## Formation energy and lattice parameter a of crystals with the cubic perovskite structure

Here we list formation energy and lattice parameter a for 14 crystals with the cubic perovskite structure. The calculations used MACE-MPA-0 and were run in MACE 0.3.16. The column for mean atomic mass is taken from the formula. No calculation was needed for it.

| crystal | formation energy (eV/atom) | a (Å) | mean atomic mass (u) |
|---|---|---|---|
| LaGaO3 | -2.7826 | 3.91 | 51.33 |
| PrGaO3 | -2.6901 | 3.89 | 51.73 |
| HfGeO3 | -2.2963 | 4.10 | 59.82 |
| CdTiO3 | -2.2345 | 3.89 | 41.65 |
| BaGeO3 | -2.1991 | 3.98 | 51.59 |
| AlBiO3 | -2.1570 | 3.81 | 56.79 |
| TaAgO3 | -2.1377 | 4.01 | 67.36 |
| NbPbO3 | -2.0688 | 4.12 | 69.62 |
| AlSbO3 | -1.9801 | 3.79 | 39.35 |
| LaAgO3 | -1.6196 | 4.09 | 58.96 |
| CaPbO3 | -1.6136 | 4.24 | 59.05 |
| CsInCl3 | -1.5406 | 5.48 | 70.82 |
| CsTlCl3 | -1.4234 | 5.61 | 88.73 |
| CsGeI3 | -0.9853 | 6.03 | 117.25 |

Sorting by lattice parameter a roughly sorts by formation energy too. Crystals with a larger lattice parameter a mostly have a higher formation energy. HfGeO3 is an exception. Its lattice parameter a is larger than that of AlSbO3 (4.10 Å against 3.79 Å). Yet its formation energy is lower: -2.2963 eV/atom against -1.9801 eV/atom. LaGaO3 and AlBiO3 also break the trend. Lattice parameter a: 3.91 Å for LaGaO3, 3.81 Å for AlBiO3. Formation energy: -2.7826 eV/atom for LaGaO3, -2.1570 eV/atom for AlBiO3. So LaGaO3 has the larger lattice parameter a but the lower formation energy.